Using CP2K and PBE+D3, the maximum zone-centre phonon frequency without LO shift, lattice parameter a and elastic constant C11 were calculated for 17 crystals of space group R3m. The results are tabulated below.

```
crystal     max. phonon at Γ, no LO shift (cm⁻¹)  a (Å)  C11 (GPa)
ZnSiN2                                     999.9   3.07        311
SiSnC2                                     869.8   3.34        288
ZnGeN2                                     732.5   3.22        257
GaBP2                                      726.0   3.53        207
Al2PN                                      638.8   3.46        185
GaBSbAs                                    597.2   3.88        156
AlBSbAs                                    589.9   3.87        156
Al2SeS                                     477.4   3.66        102
Al2AsP                                     419.6   3.95        145
AuSbSeS                                    379.2   4.12         47
Ga3In2As4P                                 346.0   4.14        111
GaInS2                                     322.5   3.75         89
InAlSb2                                    307.7   4.52         83
BiSb3S6                                    277.9   3.96         95
In2SeS                                     262.4   3.99         68
BiSbSe3                                    193.4   4.13         87
HgPbSe2                                    172.4   4.35         47
```

In general, the maximum zone-centre phonon frequency without LO shift rises with the elastic constant C11, though not in every case. BiSb3S6 and AuSbSeS run counter to this tendency. BiSb3S6 has the higher elastic constant C11 of the two, 95 GPa against 47 GPa, but a lower maximum zone-centre phonon frequency without LO shift, 277.9 cm⁻¹ against 379.2 cm⁻¹. Splitting the table by whether the crystals contain nitrogen gives mean elastic constants C11 of 251 GPa for those 3 and 120 GPa for the rest.